This table holds calculated elastic constant C13, elastic constant C33, elastic constant C12 and transverse speed of sound for 8 crystals of space group P6_3/mmc. The method is SevenNet-0, and the program is SevenNet 0.13.0.

| crystal | C13 (GPa) | C33 (GPa) | C12 (GPa) | transverse speed of sound (km/s) |
|---|---|---|---|---|
| Zn2Al2O5 | 105 | 315.34 | 153.48 | 3.421 |
| Zr2TeC | 87 | 268.83 | 74.87 | 3.025 |
| Zn2Ga2O5 | 101 | 266.84 | 150.41 | 2.827 |
| Zn2In2O5 | 84 | 195.58 | 144.89 | 2.597 |
| Zr2SnC | 103 | 200.04 | 86.12 | 2.475 |
| YInCd2O5 | 86 | 160.67 | 105.12 | 2.330 |
| ScTlS2 | 28 | 89.40 | 25.23 | 1.761 |
| BaTiTe3 | 23 | 33.60 | 31.91 | 0.751 |

The transverse speed of sound ranges from 0.751 km/s for BaTiTe3 up to 3.421 km/s for Zn2Al2O5. Crystals with a higher elastic constant C33 mostly have a higher transverse speed of sound too.

Zr2SnC and Zn2In2O5 go against this. Zr2SnC has the higher elastic constant C33, 200.04 GPa to 195.58 GPa, while its transverse speed of sound of 2.475 km/s is lower than the 2.597 km/s of Zn2In2O5. The 3 crystals that contain zinc have a mean transverse speed of sound of 2.948 km/s. The others average 2.068 km/s.